Volume per atom and density computed for crystals of space group P-31m that contain oxygen

Calculated volume per atom and density of 8 crystals of space group P-31m that contain oxygen (PET-MAD-S 1.6, UPET). The mean atomic mass column comes from the formula alone.

| crystal | volume per atom (Å³) | density (g/cm³) | mean atomic mass (u) |
|---|---|---|---|
| SrAs2O6 | 12.47 | 4.93 | 37.1 |
| CdAs2O6 | 11.07 | 5.97 | 39.8 |
| CaSb2O6 | 13.44 | 5.21 | 42.2 |
| SrSb2O6 | 14.59 | 5.40 | 47.5 |
| BaSb2O6 | 15.88 | 5.54 | 53.0 |
| Nb2PbO6 | 14.55 | 6.20 | 54.3 |
| Zr10Al6O | 19.50 | 5.46 | 64.1 |
| SrBi2O6 | 16.02 | 6.93 | 66.8 |

At 19.50 Å³, the volume per atom of Zr10Al6O is the largest volume per atom in the table. At 11.07 Å³, that of CdAs2O6 is the smallest volume per atom. Volume per atom and mean atomic mass tend to rise together. The trend does not hold for SrAs2O6 and CdAs2O6. SrAs2O6 has the larger volume per atom, 12.47 Å³ against 11.07 Å³, but its mean atomic mass is lower, 37.1 u against 39.8 u. With only one element changing down its group, the volume per atom increases throughout: SrAs2O6 12.47 Å³, SrSb2O6 14.59 Å³, SrBi2O6 16.02 Å³.